Using GPAW and r2SCAN, we obtained the mean nearest-neighbour distance, lattice parameter c and elastic constant C12 of 9 crystals of space group P6_3mc, listed in the table that follows.

| crystal | mean nearest-neighbour distance (Å) | c (Å) | C12 (GPa) |
|---|---|---|---|
| NaSnP | 2.72 | 11.63 | 20 |
| NaSnSb | 3.03 | 11.85 | 16 |
| KSnP | 2.83 | 12.75 | 21 |
| KSnAs | 2.92 | 12.79 | 19 |
| KSnSb | 3.12 | 13.08 | 16 |
| ZnHgS2 | 2.39 | 13.29 | 49 |
| ZnHgSe2 | 2.51 | 13.87 | 43 |
| HgZnTe2 | 2.69 | 14.70 | 33 |
| HgCdTe2 | 2.84 | 15.15 | 34 |

The elastic constant C12 drops steadily along KSnP 21 GPa, KSnAs 19 GPa, KSnSb 16 GPa, as one element is replaced by the next one down its group. Crystals with a higher elastic constant C12 mostly show a smaller mean nearest-neighbour distance, although not every pair need follow this. Compare HgCdTe2 and NaSnP. HgCdTe2 has the higher elastic constant C12, 34 GPa against 20 GPa, yet the mean nearest-neighbour distance of HgCdTe2, at 2.84 Å, is larger than the 2.72 Å of NaSnP. Splitting the table, we find a mean elastic constant C12 of 18 GPa for the 5 crystals that contain tin and of 40 GPa for all others.